## Computed formation energy and elastic constant C12 in crystals that contain platinum

The values in this table were calculated, not taken from elsewhere: formation energy and elastic constant C12 for 13 crystals that contain platinum, from PET-OMat-S runs in UPET.

```
crystal,structure,formation energy (eV/atom),C12 (GPa)
PtSn2,fluorite,-0.45,80.7
Hf2NiPtGe2,P-4m2,-0.84,84.2
Hf2NiPtSn2,R3m,-0.79,88.6
Pt2WMo,P4/mmm,-0.23,92.2
Ti4NiPt3Ge4,R3m,-0.81,110.1
Cu5Pt2,R-3m,-0.08,122.3
AlCu2Pt,R3m,-0.41,132.6
NiCu6Pt,Fm-3m,-0.06,137.2
TaGaPt,half-Heusler,-0.58,137.9
Pt2Re2SnSb,R3m,0.60,173.7
MnGaNiPt,F-43m,-0.39,179.9
Pt3N,P6_322,0.68,202.6
Co2NiPt,P4mm,0.03,255.4
```

In terms of formation energy, Pt3N was at the top with 0.68 eV/atom and Hf2NiPtGe2 at the bottom with −0.84 eV/atom. Crystals with a higher formation energy mostly had a higher elastic constant C12 as well. This did not hold for Pt2WMo compared with TaGaPt. With a higher formation energy of −0.23 eV/atom against −0.58 eV/atom, Pt2WMo still had a lower elastic constant C12, 92.2 GPa against 137.9 GPa.